Maximum zone-centre phonon frequency without LO shift and volume per atom of crystals that contain barium

The table lists 12 crystals that contain barium. For each, it gives the maximum zone-centre phonon frequency without LO shift and volume per atom. All values were calculated with SevenNet-0 in SevenNet.

```
crystal	structure	max. phonon at Γ, no LO shift (cm⁻¹)	volume per atom (Å³)
BaSrZr2Te6	P-6m2	156.9	33.8
BaCdSbF	P4/nmm	219.5	26.6
BaMnBiP	I4/mmm	232.0	27.8
BaF2	fluorite	233.2	20.6
BaSr3O4	Pm-3m	274.3	18.9
Ba2TaSnO6	P4/mmm	504.6	14.9
BaCaRu2O6	I-42m	516.1	12.7
Ba2ScBiO6	P4/mmm	528.1	15.5
BaCaV2O6	P4/mmm	568.4	12.1
BaZrNbSnO6	P4mm	603.8	14.7
Ba3ZrAl2O8	Cm	717.8	13.9
Ba2ZnMoO6	Fm-3m	756.8	13.9
```

Among these crystals, BaSrZr2Te6 has the largest volume per atom. BaCaV2O6 has the smallest one. Compare the maximum zone-centre phonon frequency without LO shift with the volume per atom. Crystals with a higher maximum zone-centre phonon frequency without LO shift mostly have a smaller volume per atom. This is a tendency, not a rule. Not every pair fits. BaZrNbSnO6 has the higher maximum zone-centre phonon frequency without LO shift, 603.8 cm⁻¹ compared with 516.1 cm⁻¹ for BaCaRu2O6. Its volume per atom, 14.7 Å³, is larger than the 12.7 Å³ of BaCaRu2O6. 8 of the crystals contain oxygen. Their mean volume per atom is 14.6 Å³. For the others it is 27.2 Å³.